## Bulk modulus, lattice parameter a and elastic constant C33 of crystals of space group P4mm that contain nitrogen

This memo covers 10 crystals of space group P4mm that contain nitrogen. Their bulk modulus, lattice parameter a and elastic constant C33 come from SevenNet-l3i5 calculations run in SevenNet 0.13.0 and are given in the table that follows.

```
crystal	bulk modulus (GPa)	a (Å)	C33 (GPa)
CaTaNO2	102	3.898	78
BaTaNO2	125	4.105	110
SrTaNO2	134	4.017	121
SrMg2N2	68	3.815	128
NbCr2MoN2	189	3.023	227
ZrTiNb2N4	234	3.127	269
HfTi3CN3	276	3.078	470
ZrHf2TiN4	260	3.183	475
Ti3VCN3	281	3.005	571
Ti3NbCN3	294	3.063	580
```

Sorting by bulk modulus and by elastic constant C33 gives broadly similar orders, since crystals with a higher bulk modulus tend to have a higher elastic constant C33. A counterexample: BaTaNO2 (bulk modulus 125 GPa, elastic constant C33 110 GPa) and SrMg2N2 (bulk modulus 68 GPa, elastic constant C33 128 GPa). The bulk modulus of BaTaNO2 is higher, yet its elastic constant C33 is lower.

The series CaTaNO2 78 GPa, SrTaNO2 121 GPa, BaTaNO2 110 GPa replaces a single element by the next one down its group, yet the elastic constant C33 goes up at some steps and down at others. For the 5 crystals that contain titanium, the mean elastic constant C33 comes to 473 GPa. For all others it comes to 133 GPa. Whether all of these crystals can be made is not something these calculations show, and a few exist only on paper.